## Band gaps of crystals of space group Fm-3m that contain bismuth

The table lists the band gaps of 7 crystals of space group Fm-3m that contain bismuth, as calculated with r2SCAN in GPAW. Relaxation of the crystal structures had been carried out with PBEsol in advance. Values of the mean atomic mass derive from the formula rather than from the calculations.

| crystal | mean atomic mass (u) | band gap (eV) |
|---|---|---|
| KNa2BiF6 | 40.80 | 3.79 |
| NaTi2BiO6 | 42.37 | 2.05 |
| In3Bi | 138.36 | 0.00 |
| Na3Bi | 69.49 | 0.29 |
| Li3Bi | 57.45 | 0.78 |
| Cu3Bi | 99.90 | 0.00 |
| Hg3Bi | 202.69 | 0.00 |

The 3 crystals that contain sodium have a mean band gap of 2.04 eV, the others one of 0.20 eV. A tendency is seen for the band gap to be smaller in crystals whose mean atomic mass is higher.